The volumes per atom of 10 crystals of space group I4_1/amd that contain oxygen follow. They were calculated with MACE, using MACE-MPA-0. Mean atomic mass comes from the chemical formula alone, not from the calculations.

```
crystal,mean atomic mass (u),volume per atom (Å³)
LiAlO2,16.48,8.09
LiGaO2,27.17,8.98
LiInO2,38.44,11.35
Fe2PO5,27.83,11.66
MgMoO4,30.71,13.09
MgWO4,45.36,13.37
LaVO4,42.31,15.61
CaMoO4,33.34,15.66
Sc2O,35.30,15.82
CeO2,57.37,18.26
```

The volume per atom and the mean atomic mass tend to rise together. A larger volume per atom usually comes with a higher mean atomic mass. Not every pair fits. For Sc2O the volume per atom is 15.82 Å³ and the mean atomic mass is 35.30 u. For MgWO4 they are 13.37 Å³ and 45.36 u. The mean atomic mass of Sc2O is lower, although its volume per atom is larger. Series: LiAlO2 8.09 Å³, LiGaO2 8.98 Å³, LiInO2 11.35 Å³. One element is replaced by the next one down its group. Each time the volume per atom grows.